## Degree of spin polarisation near the Fermi level and density of states near the Fermi level of crystals that contain cobalt

For 15 crystals that contain cobalt I computed degree of spin polarisation near the Fermi level and density of states near the Fermi level at the LDA level in SIESTA. The table gives the values. For the structures, I used those obtained earlier by relaxation with PBEsol.

```
crystal,degree of spin polarisation (%),DOS within 0.2 eV of the Fermi level (states/eV per atom)
CoNi (WC type),70,1.06
CoNi (R-3m),69,1.09
CoO (rock salt),68,2.01
YCo5 (P6/mmm),65,1.72
Sr2FeCoO6 (Fm-3m),63,0.42
ScCo5 (P6/mmm),60,1.70
Co3Cu4 (R-3m),59,1.02
SrCoAsO2 (P4/mmm),50,1.09
Fe2CoNi3Pt2 (Pmmm),43,0.73
FeCo3Cu3Mo (P-4m2),37,0.98
Fe4CoPd (Pm),32,0.92
Fe6CoGe (P4/mmm),30,0.86
VCo2Sn (Heusler),13,1.48
AlCoRu (Cmcm),10,1.09
Co2Rh (C2/m),6,1.63
```

The highest degree of spin polarisation near the Fermi level in the table belongs to CoNi (WC type) (70 %), the lowest to Co2Rh (6 %). No clear connection between the density of states near the Fermi level and the degree of spin polarisation near the Fermi level shows up in these results. The results do not establish that all of these crystals can be made. Some of them are only known on paper.